Table of calculated Young's modulus, formation energy, mean nearest-neighbour distance and bulk modulus: crystals that contain silicon

The values in this table come from SevenNet-l3i5 calculations in SevenNet and cover the Young's modulus, formation energy, mean nearest-neighbour distance and bulk modulus of 13 crystals that contain silicon.

```
crystal,Young's modulus (GPa),formation energy (eV/atom),mean nearest-neighbour distance (Å),bulk modulus (GPa)
Sr3Si2Sb4 (C2/c),36.37,-0.5907,2.80,30
BaZn4Si3 (P4/mmm),58.46,-0.1754,2.66,58
ZrMoSi4 (P2),162.14,-0.5062,2.58,156
Si5Sn3 (P-43m),70.15,0.1705,2.50,53
ZrHfSiC (R3m),206.67,-0.8260,2.43,159
Ni3PtSi2Pb2 (Pm),70.52,-0.2915,2.42,85
FeSi (CsCl type),139.06,-0.4912,2.40,228
ZrCo2Si6 (Immm),133.93,-0.4668,2.39,150
CoPtSi2 (Pmn2_1),121.05,-0.5951,2.33,166
Ni3PdSi4 (Pm),119.56,-0.5054,2.31,163
CoNiSiGe (P2_1/m),119.82,-0.3941,2.30,168
SiGePb2O8 (Cmm2),163.53,-1.3489,1.91,132
Si3N4 (Fd-3m),583.00,-0.9890,1.82,347
```

Where the bulk modulus is higher, the mean nearest-neighbour distance is mostly smaller. Counter to this tendency, the mean nearest-neighbour distance of FeSi (2.40 Å) is larger than that of SiGePb2O8 (1.91 Å), even though the bulk modulus of FeSi is higher (228 GPa vs 132 GPa).